## Comparing defect formation energy and outward shift of the neighbours among point defects in crystals that contain molybdenum

For 6 point defects in crystals that contain molybdenum, we collect here the defect formation energy and outward shift of the neighbours as calculated with LDA using CP2K.

| crystal | crystal structure | defect | defect formation energy (eV) | mean outward shift of neighbours (Å) |
|---|---|---|---|---|
| ZrMoS4 | Pmma | Zr vacancy, cell of 23 atoms | 6.88 | -0.143 |
| Mo2TeS3 | P3m1 | S vacancy (site 3 of 3), cell of 23 atoms | 3.71 | -0.026 |
| TiMoTe4 | P-6m2 | Mo-on-Ti antisite, +1.5% biaxial strain in the (0001) plane, cell of 24 atoms | 1.77 | -0.017 |
| ZrMoTe2Se2 | Pm | Se-on-Te antisite (3-fold site), cell of 24 atoms | -0.52 | -0.010 |
| MoTe4Br | – | Mo vacancy, sheet, cell of 35 atoms | 2.26 | 0.011 |
| TiMoSe4 | P-6m2 | Se vacancy (next to 3 Ti), cell of 23 atoms | 1.57 | 0.254 |

In this set the outward shift of the neighbours and the defect formation energy pull in opposite directions: where the outward shift of the neighbours is larger, the defect formation energy is mostly lower. Not every crystal follows this pattern. Compare the Mo vacancy in MoTe4Br and the Mo-on-Ti antisite in TiMoTe4, whose outward shift of the neighbours values are 0.011 Å and -0.017 Å, respectively. Although the outward shift of the neighbours of the Mo vacancy in MoTe4Br is larger, its defect formation energy (2.26 eV) is higher than that of the Mo-on-Ti antisite in TiMoTe4 (1.77 eV). The defect formation energy spans from -0.52 eV for the Se-on-Te antisite in ZrMoTe2Se2 up to 6.88 eV for the Zr vacancy in ZrMoS4. Here the defects carry no charge, and their energies assume that atoms are exchanged with the pure elements.